Point defects in crystals that contain silicon: gap between filled and empty levels and maximum atomic spin moment

The following 12 point defects in crystals that contain silicon were calculated with HSE06, using VASP. For each crystal the table shows the gap between filled and empty levels and maximum atomic spin moment. All structures used here were first relaxed with PBE.

| crystal | crystal structure | defect | gap between filled and empty levels (eV) | max. spin moment of an atom (μB) |
|---|---|---|---|---|
| Si3N4 | I-43d | 16.7% Al | 0.00 | 0.12 |
| Hf5SiN8 | F-43m | Hf vacancy (4-fold site), cell of 27 atoms | 0.00 | 0.41 |
| SnSiO4 | Cmmm | Ag-doped, cell of 24 atoms | 0.54 | 0.18 |
| Si3Ge4Sn | R3m | Ge vacancy (site 8 of 8), cell of 47 atoms | 0.00 | 0.00 |
| Be2SiGeAs4 | I-4 | As vacancy, cell of 31 atoms | 0.24 | 0.15 |
| HfSi3O8 | P2/m | 12.5% N | 1.00 | 0.54 |
| TiSiO4 | P-6m2 | Si vacancy, cell of 35 atoms | 0.93 | 0.77 |
| Si2Ge3SnN8 | Pm | Al-doped, cell of 28 atoms | 0.00 | 0.25 |
| ZrHfSi2O8 | I-4 | Si vacancy (site 1 of 2), cell of 23 atoms | 2.58 | 0.69 |
| SiGeO4 | C2 | 12.5% N | 2.95 | 0.58 |
| SiGeSn4N8 | Pm | 25% Al | 0.00 | 0.36 |
| Si2SnO6 | C2 | Al-doped, cell of 36 atoms | 0.39 | 0.18 |

- Looking at the maximum atomic spin moment column, the largest value is 0.77 μB for the Si vacancy in TiSiO4 and the smallest is 0.00 μB for the Ge vacancy in Si3Ge4Sn.
- Crystals with a larger gap between filled and empty levels mostly have a larger maximum atomic spin moment as well, though this is a tendency and not a strict rule.
- Ag-doped SnSiO4 and the Hf vacancy in Hf5SiN8 go against this trend. Ag-doped SnSiO4 has the larger gap between filled and empty levels of the two (0.54 eV against 0.00 eV), yet its maximum atomic spin moment (0.18 μB) is smaller than that of the Hf vacancy in Hf5SiN8 (0.41 μB).
- Of the crystals in the table, 6 contain oxygen. Their mean maximum atomic spin moment is 0.49 μB, while the others average 0.21 μB.